Calculated effective hole mass, effective electron mass and band gap for crystals that contain lithium

Here are calculated values for 11 crystals that contain lithium, covering effective hole mass, effective electron mass and band gap, obtained with PBEsol using FLEUR. The crystal structures were relaxed beforehand with PBE. The mean atomic mass in the table is not a calculated result but follows directly from the formula.

```
crystal       structure  hole mass (mₑ)  electron mass (mₑ)  band gap (eV)  mean atomic mass (u)
NaLiTe           P4/nmm             0.5               0.198           2.17                    53
Li2GaInO4         P-3m1             1.5               0.310           1.96                    33
Li2Te      antifluorite             0.5               0.354           2.39                    47
Li4Br3Cl          Pm-3m             1.1               0.367           5.01                    38
Li2Se      antifluorite             0.6               0.374           2.84                    31
Li2BrCl          P4/mmm             1.2               0.394           5.29                    32
Li2S       antifluorite             0.7               0.398           3.22                    15
LiCl          rock salt             1.1               0.458           6.08                    21
Li7AgO4           P-43m             1.7               0.529           2.32                    18
Li2TaNbO6           R-3             1.8               0.618           2.77                    38
LiLuO2             R-3m             2.3               0.765           4.10                    53
```

Crystals with a larger effective electron mass tend to have a larger effective hole mass as well, though the trend is not strict. One pair that goes against the trend is Li2S and Li2GaInO4. The effective electron mass is 0.398 mₑ for Li2S and 0.310 mₑ for Li2GaInO4, while the effective hole mass is 0.7 mₑ and 1.5 mₑ, so the effective hole mass of Li2S is smaller despite its larger effective electron mass. LiLuO2 has the largest effective electron mass in the table at 0.765 mₑ, while NaLiTe has the smallest at 0.198 mₑ.